For 8 point defects in crystals that contain gallium, we calculated the distance to the site's neighbours, change in volume per atom and maximum gap near the Fermi level with r2SCAN, using VASP 6.6.1. The results are collected in the table below.

```
crystal     crystal structure                      defect  mean distance to neighbours (Å)  change in volume (%)  max. gap near the Fermi level (eV)
Al5GaSb6                   Cm                    6.67% Si                           2.6618                 −0.01                                0.87
AlGa2Sb3                   Cm                    16.7% Te                           2.7648                  2.41                                0.50
Al5GaAs3P3               P3m1                     8.33% S                           2.4432                 −0.81                                1.17
GaN                 rock salt                    12.5% Co                           2.0716                 −2.08                                0.42
Al6GaN7                   R3m                    4.17% Si                           1.7932                 −0.41                                3.05
GaAgSe2                 I-42d                    12.5% Pb                           2.7881                  2.92                                0.47
AlGa3Sb4                P-43m  Ge-doped, cell of 32 atoms                           2.7193                  0.96                                0.27
GaAlAs2                  P3m1  Be-doped, cell of 36 atoms                           2.2953                 −1.50                                1.27
```

As a rule, the change in volume per atom tends to be larger where the distance to the site's neighbours is larger. Compare Be-doped GaAlAs2 and Al6GaN7 with 4.17% Si: Be-doped GaAlAs2 has a larger distance to the site's neighbours, 2.2953 Å against 1.7932 Å, and still its change in volume per atom of −1.50 % is smaller than the −0.41 % of Al6GaN7 with 4.17% Si. The change in volume per atom ranges from −2.08 % for GaN with 12.5% Co to 2.92 % for GaAgSe2 with 12.5% Pb.